The table lists the volume per atom, minimum optical phonon frequency and band gap of 13 crystals of space group P-3m1, which we calculate with LDA in CP2K.

| crystal | volume per atom (Å³) | min. optical phonon at Γ (cm⁻¹) | band gap (eV) |
|---|---|---|---|
| Si5Sn | 21.5 | 43.96 | 0.0 |
| GeSb4Se4 | 25.6 | 28.21 | 0.0 |
| GePb2Se3 | 24.9 | -32.49 | 0.0 |
| ZnNiSn2 | 18.1 | 122.74 | 0.0 |
| MnZnTe2 | 22.5 | 80.65 | 0.0 |
| Ga4GeTe7 | 25.5 | -46.11 | 0.0 |
| Sn6SeS5 | 23.5 | 18.06 | 0.0 |
| Al2Cd2Se5 | 23.6 | 35.45 | 0.3 |
| CaCd2As2 | 22.8 | 66.27 | 0.3 |
| Si3H | 17.2 | 78.23 | 0.8 |
| Sc2Se3 | 23.1 | 65.39 | 0.9 |
| Y2S3 | 21.8 | 95.43 | 1.5 |
| KTlBr2 | 33.5 | 45.72 | 2.9 |

The minimum optical phonon frequency spans from -46.11 cm⁻¹ for Ga4GeTe7 to 122.74 cm⁻¹ for ZnNiSn2. Crystals with a higher minimum optical phonon frequency mostly have a smaller volume per atom. A case that does not fit is the comparison of KTlBr2 (minimum optical phonon frequency 45.72 cm⁻¹, volume per atom 33.5 Å³) with Sn6SeS5 (minimum optical phonon frequency 18.06 cm⁻¹, volume per atom 23.5 Å³), where the higher minimum optical phonon frequency is accompanied by a larger volume per atom. A further exception appears for CaCd2As2 and Si5Sn. Although CaCd2As2 has the higher minimum optical phonon frequency, with 66.27 cm⁻¹ against 43.96 cm⁻¹ for Si5Sn, the calculation gives CaCd2As2 a volume per atom of 22.8 Å³, which is larger than the 21.5 Å³ of Si5Sn. Averaging over the 3 crystals that contain germanium, we obtain a minimum optical phonon frequency of -16.80 cm⁻¹. The remaining crystals average 65.19 cm⁻¹. The table reports phonon frequencies, and negative values in it denote imaginary frequencies. These indicate that the crystal is not stable in the structure we compute.